Computed maximum atomic spin moment and defect formation energy across point defects in crystals that contain vanadium

The calculations used PBE in SIESTA 5.4.2 and cover 10 point defects in crystals that contain vanadium. For each, the table gives the maximum atomic spin moment and defect formation energy.

```
crystal,crystal structure,defect,max. spin moment of an atom (μB),defect formation energy (eV)
TiVW2O8,Immm,"V-on-W antisite, cell of 36 atoms",1.84,-1.38
TiVO4,Cmmm,"O vacancy (next to 2 Ti and 1 V), cell of 23 atoms",1.42,3.95
Mg2VBiO6,Pnma,"V vacancy, cell of 39 atoms",0.50,12.22
NbVO4,Pmma,"O vacancy (next to 1 Nb and 2 V), cell of 23 atoms",1.62,4.88
VMnO4,Pmn2_1,"Mn vacancy, cell of 23 atoms",2.65,3.90
Nb2VN3,Pmn2_1,"N vacancy (next to 4 Nb and 2 V), cell of 23 atoms",0.45,4.41
LuVFeO4,R3m,"O vacancy (next to 3 Lu and 1 V), cell of 27 atoms",3.68,6.19
Li2VAlO4,P2/m,"Li-on-Al antisite, cell of 32 atoms",1.38,0.84
VO2,P4_2/mnm,"V vacancy, cell of 23 atoms",0.96,-3.12
NbV2N3,P-6m2,"Nb vacancy, cell of 23 atoms",0.00,3.33
```

We find no clear link between the defect formation energy and the maximum atomic spin moment in this set. All defects are neutral. Their energies refer to atoms exchanged with the pure elements.